Sheets that contain indium: band gap and mean nearest-neighbour distance

For 9 sheets that contain indium I calculated the band gap and mean nearest-neighbour distance with r2SCAN, using VASP. The results are in the table below.

| crystal | band gap (eV) | mean nearest-neighbour distance (Å) |
|---|---|---|
| InI | 2.6 | 3.1819 |
| InBr | 2.9 | 2.9594 |
| InCl | 3.3 | 2.7907 |
| In4Te3S | 1.6 | 2.7271 |
| Al2GaIn3Se6 | 2.3 | 2.5003 |
| AlIn2Se2S | 2.4 | 2.4734 |
| AlGa3In2Se4S2 | 2.3 | 2.4254 |
| InF | 2.1 | 2.3036 |
| InC12 | 0.0 | 1.5885 |

Where the band gap is larger, the mean nearest-neighbour distance is usually larger too. AlGa3In2Se4S2 does not fit the trend. Compared with In4Te3S, its band gap is larger (2.3 eV against 1.6 eV), while its mean nearest-neighbour distance is smaller (2.4254 Å against 2.7271 Å). The largest band gap in the table belongs to InCl (3.3 eV), the smallest to InC12 (0.0 eV).